**The surface energy, mean nearest-neighbour distance, minimum direct gap and electron affinity of films with (100) faces**

What follows is a table of 11 films with (100) faces, each given with its surface energy, mean nearest-neighbour distance, minimum direct gap and electron affinity. None of these figures was measured: they come from calculations with PBE, carried out in the unnamed code.

```
crystal         crystal structure    film  surface energy (J/m²)  mean nearest-neighbour distance (Å)  minimum direct gap (eV)  electron affinity (eV)
LiSiNO(100)                Pca2_1  10.5 Å                    1.5                                 1.70                      3.6                    2.41
GaIn4Sb5(100)               I-4m2   4.6 Å                    0.3                                 2.78                      0.8                    4.02
PbSbClO2(100)                Cmcm   5.7 Å                    0.4                                 2.26                      2.0                    4.25
TiS2(100)                  Pca2_1  12.2 Å                    0.7                                 2.34                      0.8                    3.99
ZnHg2TeS2(100)               Imm2   6.4 Å                    0.2                                 2.45                      1.2                    4.39
Sr4As2O(100)               I4/mmm   9.7 Å                    0.6                                 2.75                      0.5                    2.12
GaIn2As2N(100)               Imm2   7.8 Å                    0.3                                 2.20                      0.7                    4.18
ZrO2(100)                P4_2/nmc  21.7 Å                    0.9                                 2.06                      3.6                    2.32
Sc3GaN4(100)               I4/mmm   9.0 Å                    1.0                                 2.16                      1.0                    2.88
CdSO4(100)                 Pmn2_1   9.9 Å                    0.3                                 1.62                      3.1                    4.84
BaZrO3(100)                I4/mcm   9.0 Å                    1.1                                 2.16                      3.7                    2.22
```

The table points to an inverse tendency: the electron affinity mostly declines as the surface energy grows. The trend fails for LiSiNO(100) against Sr4As2O(100): LiSiNO(100) leads in surface energy (1.5 J/m² against 0.6 J/m²), but its electron affinity is larger (2.41 eV against 2.12 eV). The electron affinity ranges from 2.12 eV for Sr4As2O(100) to 4.84 eV for CdSO4(100). Separating out the 3 crystals that contain sulfur gives an average electron affinity of 4.41 eV for this group and 3.05 eV for all others.